**Calculated substitution energy and maximum gap near the Fermi level of point defects in crystals that contain arsenic**

This report covers 14 point defects in crystals that contain arsenic. Their substitution energy and maximum gap near the Fermi level were obtained from PBEsol calculations carried out in VASP and are given in the following table.

```
crystal       crystal structure                                                                defect  substitution energy (eV)  max. gap near the Fermi level (eV)
BAs                 zinc blende                                            Bi-doped, cell of 54 atoms                       2.5                                1.00
Al7Sb3As2P2                 R3m                                            Si-doped, cell of 42 atoms                       1.8                                0.59
Al2InAsP2                  P3m1                                            Ge-doped, cell of 24 atoms                       1.8                                0.69
Al2AsP                      R3m  Ge-doped, +4.5% biaxial strain in the (0001) plane, cell of 28 atoms                       1.6                                0.59
Ga2AsP                      R3m                                            Sn-doped, cell of 32 atoms                       1.6                                0.70
AlGaIn2As2P2                 Cm                                            Pb-doped, cell of 32 atoms                       1.4                                0.31
AlInAsP                     R3m                                            Hg-doped, cell of 28 atoms                       1.4                                1.04
Al6As5P                      Cm                                            Zn-doped, cell of 36 atoms                       1.3                                1.30
Al4Ga4As5P3                  Pm                                            Cd-doped, cell of 32 atoms                       1.3                                0.97
Ga3AlAs4                  P-43m                                            Cd-doped, cell of 32 atoms                       1.1                                0.58
Al3Sb2As                   P3m1                                            Sn-doped, cell of 24 atoms                       1.0                                0.41
Ga5As3P2                    R3m                                            Sb-doped, cell of 40 atoms                       0.8                                0.60
Sb3AsTe2Se3S                 Cm                                            Si-doped, cell of 30 atoms                       0.8                                0.36
AlInAs2                   P-4m2                                            Mg-doped, cell of 32 atoms                       0.1                                0.75
```

No clear relation between substitution energy and maximum gap near the Fermi level is apparent in this table. The 3 crystals that contain antimony have a mean maximum gap near the Fermi level of 0.45 eV, compared with 0.78 eV for the others. The values of maximum gap near the Fermi level are bounded by those of Zn-doped Al6As5P and Pb-doped AlGaIn2As2P2, at 1.30 eV and 0.31 eV respectively. The defects treated here are neutral. The energies correspond to atoms exchanged with the pure elements.